# Calculated surface energy, ionisation energy and band gap for films that contain bromine

Using GPAW with r2SCAN, we calculated the surface energy, ionisation energy and band gap of 16 films that contain bromine. The table summarises these values.

\begin{tabular}{lrrrrr}
\hline
crystal & crystal structure & film & surface energy (J/m²) & ionisation energy (eV) & band gap (eV) \\
\hline
K5Br2Cl3(100) & C2/m & 13.3 Å & 0.353 & 6.58 & 4.460 \\
BaBr2(001) & Pnma & 9.9 Å & 0.236 & 6.86 & 5.235 \\
CsCdBr3(10-10) & P6\_3/mmc & 19.8 Å & 0.096 & 6.08 & 3.657 \\
K2HBrO(100) & P2\_1/m & 12.6 Å & 0.222 & 4.69 & 4.024 \\
Cs2SeBr6(111) & Fm-3m & 18.5 Å & 0.086 & 6.45 & 2.192 \\
Cs2IBr(110) & P4/mmm & 6.2 Å & 0.140 & 5.40 & 4.427 \\
Cs3BrCl2(11-20) & P-3m1 & 9.9 Å & 0.197 & 5.50 & 4.632 \\
CuBr(110) & zinc blende & 10.1 Å & 0.089 & 5.23 & 1.350 \\
K2PtBr6(111) & Fm-3m & 11.5 Å & 0.083 & 6.54 & 1.553 \\
Rb2SnBr6(111) & Fm-3m & 6.1 Å & 0.074 & 6.70 & 2.187 \\
Mg4PBr5(10-10) & P-62m & 6.8 Å & 0.138 & 5.95 & 3.164 \\
RbBrO3(11-20) & R3m & 9.2 Å & 0.221 & 6.92 & 4.690 \\
SrBrF(100) & P4/nmm & 8.3 Å & 0.502 & 6.25 & 5.040 \\
H4BrN(110) & P-43m & 5.6 Å & 0.200 & 5.95 & 4.454 \\
CsAuBr3(100) & I4/mmm & 15.3 Å & 0.142 & 6.40 & 1.153 \\
LiBr(001) & rock salt & 8.3 Å & 0.165 & 6.91 & 5.668 \\
\hline
\end{tabular}

Among these crystals, LiBr(001) has the largest band gap, at 5.668 eV, and CsAuBr3(100) the smallest band gap, at 1.153 eV. Crystals with a larger band gap mostly have a higher surface energy as well, although this is a tendency rather than a strict rule.

An exception appears with LiBr(001) and K5Br2Cl3(100). The surface energy of LiBr(001) is lower (0.165 J/m², against 0.353 J/m² for K5Br2Cl3(100)), even though LiBr(001) has the larger band gap (5.668 eV, against 4.460 eV). K5Br2Cl3(100) and Cs2IBr(110) have nearly the same band gap (4.460 eV and 4.427 eV), yet their values of surface energy differ clearly: 0.353 J/m² against 0.140 J/m².